# Birefringence and refractive index for a set of crystals of space group R3m

Each row of the table below is one of 15 crystals of space group R3m. The columns give the birefringence and refractive index, which we calculated with PBEsol in VASP.

```
crystal,"birefringence, extraordinary less ordinary index",long-wavelength refractive index
ScAlO3,-0.11,2.024
ZrSnO3,-0.11,2.445
KBrO3,-0.14,1.748
CaTiO3,-0.08,2.409
AgCSN,0.31,1.947
GeSiC2,0.02,2.738
ScGaN2,-0.07,2.591
MgTiO3,-0.15,2.259
AlSbO3,-0.15,2.317
Mg3CdSe3S,-0.02,2.264
NaAsCO,0.15,1.608
ScInO3,-0.04,2.169
BaSrZr2O6,0.00,2.183
YAlN2,-0.19,2.559
SrTiO3,-0.02,2.501
```

We looked for a trend between the birefringence and the refractive index and did not find one in this table. For the series MgTiO3 2.259, CaTiO3 2.409, SrTiO3 2.501, we replaced one element by the next one down its group. The refractive index went up at every step. Looking down the refractive index column, we found the largest value for GeSiC2 (2.738) and the smallest for NaAsCO (1.608).